# Lattice parameter b, effective hole mass and lattice parameter a for crystals of space group P1 that contain nitrogen

Calculated values (LDA, VASP) of the lattice parameter b, effective hole mass and lattice parameter a are tabulated for 7 crystals of space group P1 that contain nitrogen.

| crystal | b (Å) | hole mass (mₑ) | a (Å) |
|---|---|---|---|
| Mg4Si3GeN8 | 5.298 | 1.5 | 5.002 |
| Zn4SiGe3N8 | 5.354 | 0.7 | 5.108 |
| ZrSi2GeN4O2 | 5.475 | 1.5 | 5.116 |
| HfSi2GeN4O2 | 5.522 | 2.1 | 5.102 |
| ScAlGa2In2N6 | 5.728 | 2.1 | 5.306 |
| Y2AlGa2InN6 | 5.915 | 1.5 | 5.237 |
| Y2Sc6AlInN10 | 6.370 | 0.5 | 5.481 |

As a rule, the lattice parameter a rises with the lattice parameter b in this table. An exception is HfSi2GeN4O2: its lattice parameter b is larger than that of Zn4SiGe3N8 (5.522 Å against 5.354 Å), yet its lattice parameter a is smaller (5.102 Å against 5.108 Å).